### Crystals of the CsCl type and their formation energy, density of states near the Fermi level and lattice parameter a

The table below lists 7 crystals of the CsCl type with their formation energy, density of states near the Fermi level and lattice parameter a. All values were calculated with PBE+D3 in CP2K.

| crystal | formation energy (eV/atom) | DOS within 0.2 eV of the Fermi level (states/eV per atom) | a (Å) |
|---|---|---|---|
| BaHg | −0.508 | 0.702 | 4.15 |
| InAu | −0.090 | 0.446 | 3.46 |
| LaHg | −0.501 | 1.367 | 3.87 |
| SrHg | −0.524 | 0.631 | 3.97 |
| InAg | 0.021 | 0.386 | 3.47 |
| CaHg | −0.567 | 0.565 | 3.75 |
| InCu | 0.171 | 0.402 | 3.26 |

On the whole, a larger lattice parameter a goes with a lower formation energy in this table. Expect some exceptions. Compare BaHg with CaHg: BaHg has a larger lattice parameter a (4.15 Å versus 3.75 Å), and still its formation energy of −0.508 eV/atom is higher than the −0.567 eV/atom of CaHg. The series CaHg −0.567 eV/atom, SrHg −0.524 eV/atom, BaHg −0.508 eV/atom shows a steady rise in formation energy as one element moves down its group.